### Computed bulk modulus and Young's modulus of crystals of space group Amm2

Calculations with MACE-MPA-0 in MACE 0.3.16 supplied the bulk modulus and Young's modulus of the 9 crystals of space group Amm2 shown in the table.

```json
[
  {"crystal": "HfTiNb2Si8", "bulk modulus (GPa)": 166.14, "Young's modulus (GPa)": 238},
  {"crystal": "Al2Ga2PN3", "bulk modulus (GPa)": 120.10, "Young's modulus (GPa)": 161},
  {"crystal": "Hf3TiN2", "bulk modulus (GPa)": 209.88, "Young's modulus (GPa)": 154},
  {"crystal": "NiCu4AgSn2", "bulk modulus (GPa)": 103.76, "Young's modulus (GPa)": 86},
  {"crystal": "Ni2AuSn", "bulk modulus (GPa)": 128.42, "Young's modulus (GPa)": 81},
  {"crystal": "ScNbSn2O6", "bulk modulus (GPa)": 87.62, "Young's modulus (GPa)": 78},
  {"crystal": "Mn3CuAu2Sn2", "bulk modulus (GPa)": 80.66, "Young's modulus (GPa)": 68},
  {"crystal": "Zn3CdSeS3", "bulk modulus (GPa)": 58.58, "Young's modulus (GPa)": 65},
  {"crystal": "Al2Ga2In4SbAs7", "bulk modulus (GPa)": 56.15, "Young's modulus (GPa)": 65}
]
```

The Young's modulus and the bulk modulus tend to rise together in this table. HfTiNb2Si8 has a higher Young's modulus than Hf3TiN2 (238 GPa against 154 GPa), yet its bulk modulus is lower, at 166.14 GPa against 209.88 GPa. Averaged over the 4 crystals that contain tin, the Young's modulus is 78 GPa, compared with 137 GPa for the remaining entries.